# Defect formation energy, maximum shift of a host atom and density of states near the Fermi level of selenium vacancies

The following table gathers the defect formation energy, maximum shift of a host atom and density of states near the Fermi level of 17 selenium vacancies. All values come from calculations with rev-vdW-DF2, carried out in VASP 6.6.1.

| crystal | crystal structure | defect | defect formation energy (eV) | max. shift of a host atom (Å) | DOS within 0.4 eV of the Fermi level (states/eV per atom) |
|---|---|---|---|---|---|
| ZrPtSe2S2 | P3m1 | Se vacancy (next to 3 Pt), cell of 23 atoms | 2.1 | 0.050 | 0.3 |
| Zr2HfTaSe8 | P2/m | Se vacancy (next to 2 Hf and 1 Zr), cell of 23 atoms | 3.6 | 0.060 | 0.5 |
| ZrHfTe2Se2 | P-3m1 | Se vacancy, cell of 23 atoms | 3.7 | 0.111 | 0.5 |
| PtTeSe | P-3m1 | Se vacancy, cell of 23 atoms | 1.7 | 0.210 | 0.4 |
| TaW2MoSe8 | Pmm2 | Se vacancy (site 3 of 4), cell of 23 atoms | 2.6 | 0.169 | 0.2 |
| TiSn2Se6 | C2/m | Se vacancy (next to 3 Sn), cell of 26 atoms | 0.6 | 0.459 | 0.3 |
| HfTiSe2S2 | P2/m | Se vacancy, cell of 23 atoms | 2.5 | 0.349 | 0.5 |
| NbSe2 | P6_3/mmc | Se vacancy, cell of 23 atoms | 2.4 | 0.427 | 0.6 |
| TiSnTe2Se2 | Pm | Se vacancy (next to 2 Sn and 1 Ti), cell of 23 atoms | 1.1 | 0.529 | 0.5 |
| Nb2WMoSe8 | Pmm2 | Se vacancy (next to 2 Mo and 1 Nb), cell of 23 atoms | 2.9 | 0.171 | 0.5 |
| Ta2PdSe6 | C2/m | Se vacancy (site 3 of 3), cell of 26 atoms | 2.7 | 0.119 | 0.3 |
| HfTiSe4 | P-3m1 | Se vacancy (next to 3 Ti), cell of 23 atoms | 2.7 | 0.252 | 0.5 |
| PtSnSe4 | P2/m | Se vacancy (next to 1 Pt and 2 Sn), cell of 23 atoms | 1.6 | 0.815 | 0.2 |
| TaMo3Se4S4 | P3m1 | Se vacancy (site 2 of 4), cell of 35 atoms | 2.9 | 0.048 | 0.2 |
| NbMoSe2S2 | P-6m2 | Se vacancy, cell of 23 atoms | 3.0 | 0.048 | 0.5 |
| TiMo3Se4S4 | Pmm2 | Se vacancy (next to 1 Mo and 2 Ti), cell of 23 atoms | 1.8 | 0.331 | 0.2 |
| NiTeSe | P3m1 | Se vacancy, cell of 26 atoms | 1.3 | 0.232 | 0.5 |

The 3 crystals that contain tin have a mean maximum shift of a host atom of 0.601 Å, while the remaining ones average 0.184 Å. On the whole, crystals with a higher defect formation energy tend to have a smaller maximum shift of a host atom, although the trend is not without exceptions. Looking closely, the Se vacancy in Nb2WMoSe8 and the Se vacancy in ZrPtSe2S2 do not fit the pattern. The defect formation energy is 2.9 eV for the Se vacancy in Nb2WMoSe8 and 2.1 eV for the Se vacancy in ZrPtSe2S2, while the maximum shift of a host atom is 0.171 Å for the Se vacancy in Nb2WMoSe8 and 0.050 Å for the Se vacancy in ZrPtSe2S2, so the maximum shift of a host atom of the Se vacancy in Nb2WMoSe8 is larger.